# Calculated mean nearest-neighbour distance and formation energy for crystals that contain sulfur

This table holds mean nearest-neighbour distance and formation energy of 11 crystals that contain sulfur. Each value is a PET-OMat-S result from UPET.

| crystal | structure | mean nearest-neighbour distance (Å) | formation energy (eV/atom) |
|---|---|---|---|
| Cu2B2Te3S | C2 | 2.169 | 0.055 |
| CuBiS2 | Pnma | 2.388 | -0.285 |
| MgHg4S5 | I-4m2 | 2.559 | -0.379 |
| FeCo3S8 | R-3 | 2.203 | -0.405 |
| ZnFe2S4 | spinel | 2.292 | -0.464 |
| TaNbS8 | P422 | 2.248 | -0.550 |
| Pb3Se2S | C2/m | 3.050 | -0.557 |
| Cd3SeS2 | Cmc2_1 | 2.592 | -0.639 |
| Zn3CdSe2S2 | Pm | 2.413 | -0.714 |
| ZrSnSe2S2 | Cmmm | 2.605 | -0.762 |
| Hf3P2SeS2 | Amm2 | 2.567 | -1.046 |

Formation energy and mean nearest-neighbour distance tend to move in opposite directions. A higher formation energy usually comes with a smaller mean nearest-neighbour distance. The tendency does not always hold. For MgHg4S5, the formation energy is higher than for TaNbS8 (-0.379 eV/atom against -0.550 eV/atom), and still its mean nearest-neighbour distance is larger (2.559 Å against 2.248 Å). Likewise, Pb3Se2S does not follow the rule when set against Hf3P2SeS2. Its formation energy is higher (-0.557 eV/atom against -1.046 eV/atom), but its mean nearest-neighbour distance is larger (3.050 Å against 2.567 Å). Compare TaNbS8 (formation energy -0.550 eV/atom, mean nearest-neighbour distance 2.248 Å) with Pb3Se2S (formation energy -0.557 eV/atom, mean nearest-neighbour distance 3.050 Å). Close in the first, clearly apart in the second.